Table of lattice parameter a and density for crystals with the hcp structure

For 7 crystals with the hcp structure I give here the lattice parameter a and density. The values come from my own calculations with PBEsol, run in CP2K.

| crystal | a (Å) | density (g/cm³) |
|---|---|---|
| Cu | 2.528 | 9.13 |
| Zn | 2.612 | 7.59 |
| Pd | 2.736 | 11.95 |
| W | 2.754 | 18.98 |
| Au | 2.861 | 19.24 |
| Ag | 2.884 | 10.52 |
| Sr | 4.243 | 2.65 |

Knowing the lattice parameter a of a crystal in this table tells little about its density. No crystal here exceeds the lattice parameter a of Sr, which is 4.243 Å, and none falls below that of Cu, which is 2.528 Å.